### Crystals of space group I4mm that contain ruthenium: maximum atomic spin moment, density of states near the Fermi level and degree of spin polarisation near the Fermi level

Each row is one of 6 crystals of space group I4mm that contain ruthenium. The columns give maximum atomic spin moment, density of states near the Fermi level and degree of spin polarisation near the Fermi level. Every value was calculated with PBEsol, using GPAW.

```
crystal,max. spin moment of an atom (μB),DOS within 0.2 eV of the Fermi level (states/eV per atom),degree of spin polarisation (%)
CoAgRu,0.2,1.133,5.25
HfVRuN3,0.5,0.747,35.72
HfRuPb2O6,1.4,0.305,80.35
HfCrRuN3,2.5,0.444,59.19
CoNiRu,0.9,1.426,3.69
ZrRuPb2O6,1.4,0.299,78.17
```

The trend is negative. A higher degree of spin polarisation near the Fermi level usually comes with a lower density of states near the Fermi level. Compare HfRuPb2O6 with ZrRuPb2O6. The degree of spin polarisation near the Fermi level of HfRuPb2O6 is higher, at 80.35 % against 78.17 %. The density of states near the Fermi level of HfRuPb2O6 is higher, at 0.305 states/eV per atom against 0.299 states/eV per atom. This breaks the trend. A mean density of states near the Fermi level of 0.499 states/eV per atom holds for the 3 crystals that contain hafnium. The remaining ones average 0.953 states/eV per atom. The highest density of states near the Fermi level belongs to CoNiRu, at 1.426 states/eV per atom. The lowest belongs to ZrRuPb2O6, at 0.299 states/eV per atom.